**The maximum gap near the Fermi level, outward shift of the neighbours and maximum shift of a host atom of tin vacancies**

This table collects calculated values of maximum gap near the Fermi level, outward shift of the neighbours and maximum shift of a host atom for 7 tin vacancies. The calculations used PBE+D3(BJ) as implemented in the unnamed code.

```
crystal    crystal structure                                                                                         defect  max. gap near the Fermi level (eV)  mean outward shift of neighbours (Å)  max. shift of a host atom (Å)
SnPbO3                  Cmcm                                                                   Sn vacancy, cell of 29 atoms                                1.56                                  0.28                          1.227
MgSn5O6                   Cm                                                     Sn vacancy (site 5 of 5), cell of 35 atoms                                0.86                                  0.19                          0.307
ZnSn3O4                 Pmm2                                                     Sn vacancy (site 1 of 2), cell of 31 atoms                                0.76                                  0.19                          0.795
Sn2SeS3                   Cm  Sn vacancy (next to 5 S and 1 Se), +0.75% biaxial strain in the (100) plane, cell of 35 atoms                                0.61                                  0.22                          1.125
HfSnSe2S2               P3m1                                                                   Sn vacancy, cell of 23 atoms                                0.60                                  0.12                          1.727
SnS2               CdI2 type                         Sn vacancy, +1.6% biaxial strain in the (0001) plane, cell of 26 atoms                                0.40                                 -0.01                          0.749
PtSnS4                  P2/m                                                                   Sn vacancy, cell of 23 atoms                                0.22                                 -0.06                          0.570
```

Where the maximum gap near the Fermi level is larger, the outward shift of the neighbours is usually larger too. Compare the Sn vacancy in MgSn5O6 with the Sn vacancy in Sn2SeS3. The maximum gap near the Fermi level is 0.86 eV for the Sn vacancy in MgSn5O6 and 0.61 eV for the Sn vacancy in Sn2SeS3. The outward shift of the neighbours, however, is 0.19 Å for the Sn vacancy in MgSn5O6 and 0.22 Å for the Sn vacancy in Sn2SeS3, so it is smaller for the Sn vacancy in MgSn5O6. The 4 crystals that contain sulfur have a mean maximum gap near the Fermi level of 0.46 eV. The others average 1.06 eV.